Calculated formation energies for 13 crystals of space group C2/m are tabulated here. Method: r2SCAN, program: GPAW. Mean atomic mass comes from the formula alone, not from the calculations.

```
crystal     formation energy (eV/atom)  mean atomic mass (u)
Ta10NbV                          0.024                   163
Ni3Sn2Bi2                       −0.004                   119
Ni3Sn2Sb2                       −0.139                    94
TaMoC2                          −0.325                    75
Co2NiRuSi8                      −0.363                    42
Sn8Se5S3                        −0.403                    90
TaAs2                           −0.549                   110
CaP3                            −0.749                    33
RbAuCl3                         −1.208                    78
Sc3In2N5                        −1.244                    43
Pb2SO5                          −1.506                    66
Ti2CN                           −1.511                    30
HfTi2N3                         −1.898                    53
```

The formation energy spans −1.898 eV/atom (HfTi2N3) to 0.024 eV/atom (Ta10NbV). Where the formation energy is higher, the mean atomic mass is higher in most cases. Co2NiRuSi8 and RbAuCl3 run against this: Co2NiRuSi8 has the higher formation energy (−0.363 eV/atom against −1.208 eV/atom), yet its mean atomic mass is lower, 42 u against 78 u. The 3 crystals that contain nitrogen have a mean formation energy of −1.551 eV/atom. The others average −0.522 eV/atom.